The density, volume per atom and formation energy of crystals of space group P4/mmm

None of the numbers below were measured. The density, volume per atom and formation energy of these 9 crystals of space group P4/mmm were calculated with MACE-MPA-0 in MACE 0.3.16. Mean atomic masses need no calculations of this kind, since the formula fixes them.

\begin{tabular}{lrrrr}
\hline
crystal & mean atomic mass (u) & density (g/cm³) & volume per atom (Å³) & formation energy (eV/atom) \\
\hline
MnPt6Si & 157 & 17.3 & 15.039 & -0.35 \\
NbSn2BiO6 & 64 & 6.8 & 15.450 & -1.48 \\
Zn3Ni2Cu & 63 & 8.4 & 12.386 & -0.19 \\
Sr2InAgO4 & 58 & 5.2 & 18.506 & -1.91 \\
KHf2AlO6 & 52 & 6.3 & 13.789 & -2.58 \\
Ce3TiO8 & 50 & 6.6 & 12.565 & -3.36 \\
Ni3PdSi8 & 42 & 4.9 & 14.202 & -0.30 \\
KScSn2O6 & 42 & 5.3 & 13.146 & -1.96 \\
LuSc2AlO6 & 39 & 5.3 & 12.145 & -2.68 \\
\hline
\end{tabular}

- MnPt6Si has the highest density in the table, at 17.3 g/cm³, and Ni3PdSi8 the lowest, at 4.9 g/cm³.
- Here density and mean atomic mass go hand in hand. Where the density is higher, the mean atomic mass is usually higher too.
- Not every crystal fits. Ce3TiO8 has a density of 6.6 g/cm³ and Sr2InAgO4 one of 5.2 g/cm³, so the density of Ce3TiO8 is higher. Yet the mean atomic mass of Ce3TiO8 is lower: 50 u against 58 u.
- Why is Sr2InAgO4 less dense than Ce3TiO8 when its atoms are heavier? The larger volume per atom, 18.506 Å³ against 12.565 Å³, explains it. Density is simply mean atomic mass divided by volume per atom, and here the volume wins.
- Split the table in two. The 6 crystals that contain oxygen average 5.9 g/cm³ in density, the others 10.2 g/cm³.